Calculations with SevenNet-0 in SevenNet provided the mean nearest-neighbour distance, formation energy and density for the 12 crystals of space group P4/mmm in the following table.

| crystal | mean nearest-neighbour distance (Å) | formation energy (eV/atom) | density (g/cm³) |
|---|---|---|---|
| TaAlRu2 | 2.6718 | -0.64 | 11.59 |
| TiMo7 | 2.7424 | -0.11 | 9.40 |
| ZrTiPb2O6 | 2.1698 | -2.35 | 7.81 |
| Co3Ru2Si5 | 2.4413 | -0.49 | 7.39 |
| Y2In8Co | 3.0142 | -0.33 | 7.37 |
| Ba3Ti2TaO9 | 2.1724 | -3.09 | 6.78 |
| NbInSn2O6 | 2.1763 | -1.60 | 6.30 |
| Al4Ni3Ag | 2.5132 | -0.50 | 6.20 |
| Y2ScAlO6 | 2.0480 | -3.14 | 4.93 |
| K2ZnCdF6 | 2.2606 | -2.47 | 3.81 |
| Ca6GeSnO2 | 2.5892 | -1.63 | 3.51 |
| Li6BrClO2 | 2.1309 | -1.78 | 2.54 |

In general, a larger mean nearest-neighbour distance goes with a higher formation energy in this table, though not in every case. One case against the tendency: TaAlRu2, with a larger mean nearest-neighbour distance than Co3Ru2Si5 (2.6718 Å against 2.4413 Å), has a formation energy of -0.64 eV/atom, which is lower than the -0.49 eV/atom of Co3Ru2Si5.

A further exception is found for Ba3Ti2TaO9 and Li6BrClO2: Ba3Ti2TaO9 has the larger mean nearest-neighbour distance (2.1724 Å against 2.1309 Å), yet its formation energy is lower, at -3.09 eV/atom compared with -1.78 eV/atom for Li6BrClO2. Ba3Ti2TaO9 and NbInSn2O6 have nearly the same mean nearest-neighbour distance (2.1724 Å and 2.1763 Å) but clearly different values of formation energy (-3.09 eV/atom and -1.60 eV/atom).